The table below lists the Poisson's ratio, volume per atom, Debye temperature and shear modulus of 6 crystals that contain lithium, all calculated with PET-MAD-S 1.6 in UPET.

```
crystal     structure  Poisson's ratio  volume per atom (Å³)  elastic Debye temperature (K)  shear modulus (GPa)
LiAsSe2        P4/mmm           0.2862                19.645                          303.5                   31
LiAu4            R-3m           0.3949                16.854                          159.9                   23
BaNaLi4Si2       Pmm2           0.2214                22.438                          334.0                   18
LiSb           P4/mmm           0.3408                21.614                          207.2                   15
Sr2LiPt           R3m           0.2841                32.912                          163.5                   12
Cs4LiAgBi2       C2/m           0.2953                44.399                          100.6                    6
```

Crystals with a higher shear modulus mostly show a smaller volume per atom, even if a few do not follow this pattern. A counterexample is provided by LiAsSe2 and LiAu4. With a shear modulus of 31 GPa, LiAsSe2 lies above LiAu4 at 23 GPa, but its volume per atom, at 19.645 Å³, is larger than the 16.854 Å³ found for LiAu4. The volume per atom spans a range from 16.854 Å³ for LiAu4 to 44.399 Å³ for Cs4LiAgBi2.